Maximum atomic spin moment and change in volume per atom for a set of point defects in crystals that contain hafnium

This table gives calculated values of the maximum atomic spin moment and change in volume per atom for 11 point defects in crystals that contain hafnium. All values come from PBEsol calculations run in VASP 6.6.1.

```
crystal,crystal structure,defect,max. spin moment of an atom (μB),change in volume (%)
ZrHf3O8,Amm2,"La-doped, cell of 24 atoms",0.3,6.86
ZrHfO4,P2_1/m,12.5% N,0.4,2.20
Hf3Si3N8,R3,"In-doped, cell of 28 atoms",0.4,1.75
HfTiO4,I4_1md,"Nb-doped, cell of 36 atoms",0.2,1.14
Sr2HfTiO6,I4/m,8.33% N,0.5,0.98
ZrHfGe2O8,I-4,25% Ga,0.1,0.86
Hf2TiVN4,Cmmm,12.5% Zr,1.1,0.34
HfSnO4,Cmmm,"12.5% N, −0.8% biaxial strain in the (010) plane",0.5,0.26
Zr3HfO8,I-42m,"Nb-doped, cell of 48 atoms",0.7,-0.40
HfO2,Pca2_1,12.5% Nb,0.7,-0.47
HfCo,CsCl type,"W-doped, cell of 32 atoms",0.8,-0.74
```

The change in volume per atom ranges from -0.74 % for W-doped HfCo to 6.86 % for La-doped ZrHf3O8. As a tendency, a crystal with a larger maximum atomic spin moment has a smaller change in volume per atom. ZrHfO4 with 12.5% N and ZrHfGe2O8 with 25% Ga go against this tendency. The maximum atomic spin moment is 0.4 μB for ZrHfO4 with 12.5% N and 0.1 μB for ZrHfGe2O8 with 25% Ga, so it is larger for ZrHfO4 with 12.5% N, but the change in volume per atom of ZrHfO4 with 12.5% N is larger: 2.20 % compared with 0.86 %. On average, the change in volume per atom is 2.38 % for the 4 crystals that contain zirconium. For the remaining crystals it is 0.47 %.